### Films that contain strontium and their calculated electron affinity, ionisation energy, surface energy and band gap

Calculated electron affinity, ionisation energy, surface energy and band gap for 10 films that contain strontium are given in the table. The calculations used r2SCAN as implemented in the unnamed plane-wave code.

| crystal | crystal structure | film | electron affinity (eV) | ionisation energy (eV) | surface energy (J/m²) | band gap (eV) |
|---|---|---|---|---|---|---|
| Sr2HfSnO6(100) | I4/m | 8.7 Å | 3.133 | 6.227 | 1.40 | 3.09 |
| SrHfO3(001) | Pnma | 5.7 Å | 1.743 | 5.465 | 1.32 | 3.72 |
| SrCaTi2O6(100) | I-42m | 10.9 Å | 3.503 | 6.517 | 1.10 | 3.01 |
| Sr2ZrTiO6(100) | I4/m | 5.6 Å | 1.591 | 5.645 | 1.08 | 4.05 |
| Sr2ZnAsP(100) | Cmc2_1 | 6.3 Å | 3.070 | 3.650 | 0.97 | 0.58 |
| Sr2Ca2Bi2O(100) | Imm2 | 9.6 Å | 2.502 | 2.978 | 0.74 | 0.48 |
| SrNiO3(10-10) | P6_3mc | 13.9 Å | 2.845 | 4.474 | 0.72 | 1.63 |
| SrSO3(010) | P2_1/m | 15.7 Å | 1.466 | 5.986 | 0.65 | 4.52 |
| SrCl2(110) | fluorite | 12.2 Å | 1.141 | 6.433 | 0.33 | 5.29 |
| SrAlGaSe4(101) | P4/nbm | 4.8 Å | 3.069 | 5.835 | 0.32 | 2.77 |

On the whole, the ionisation energy follows the band gap: where the band gap is larger, the ionisation energy is usually higher too. Compare Sr2ZrTiO6(100) with SrCaTi2O6(100). The band gap is 4.05 eV for Sr2ZrTiO6(100) and 3.01 eV for SrCaTi2O6(100), so it is larger for Sr2ZrTiO6(100), yet the ionisation energy of Sr2ZrTiO6(100), 5.645 eV, is lower than the 6.517 eV of SrCaTi2O6(100).

A comparison of SrHfO3(001) with SrAlGaSe4(101) also runs against the trend. With 3.72 eV against 2.77 eV, SrHfO3(001) has the larger band gap, but its ionisation energy of 5.465 eV is lower than that of SrAlGaSe4(101), which is 5.835 eV. Sr2Ca2Bi2O(100) shows the smallest band gap (0.48 eV), and SrCl2(110) the largest (5.29 eV).